This table gives the volume per atom, band gap and density of 19 crystals of space group I-4m2. The values are results of calculations with GFN1-xTB in tblite. Unlike the other columns, the mean atomic mass requires no calculation. The formula determines it.

| crystal | volume per atom (Å³) | band gap (eV) | mean atomic mass (u) | density (g/cm³) |
|---|---|---|---|---|
| ZrTiSe4 | 23.3 | 0.0 | 76 | 5.41 |
| B7Sb2N5 | 9.4 | 0.0 | 28 | 4.91 |
| NbSi4C5 | 11.8 | 0.0 | 27 | 3.73 |
| Si4Ge2SnC3 | 15.6 | 0.0 | 41 | 4.39 |
| TaSi4Ge5 | 22.7 | 0.0 | 66 | 4.79 |
| Si5Ge3C2 | 17.5 | 0.0 | 38 | 3.63 |
| B7SbN6 | 7.4 | 0.0 | 20 | 4.49 |
| Si2Ge | 22.7 | 0.4 | 43 | 3.13 |
| Si5Ge | 22.3 | 0.5 | 36 | 2.64 |
| TiSi4C5 | 11.3 | 0.7 | 22 | 3.24 |
| ZrSi6C7 | 12.0 | 0.9 | 25 | 3.40 |
| Si4SnC5 | 11.7 | 1.8 | 29 | 4.15 |
| Si6PbC7 | 12.0 | 1.9 | 33 | 4.55 |
| Si4PbC5 | 12.3 | 2.0 | 38 | 5.14 |
| Si6GeC7 | 11.4 | 2.0 | 23 | 3.38 |
| B7As2N5 | 7.9 | 2.2 | 21 | 4.45 |
| Ge4SnC5 | 12.6 | 2.4 | 47 | 6.20 |
| B7P2N5 | 7.5 | 2.6 | 15 | 3.28 |
| B3AsN2 | 8.2 | 3.2 | 23 | 4.54 |

The volume per atom spans a range from 7.4 Å³ for B7SbN6 to 23.3 Å³ for ZrTiSe4. Crystals with a larger volume per atom tend to have a higher mean atomic mass as well. The rule is not strict. Compare Si5Ge and Ge4SnC5. The volume per atom of Si5Ge is larger, at 22.3 Å³ against 12.6 Å³. Yet its mean atomic mass is lower: 36 u against 47 u.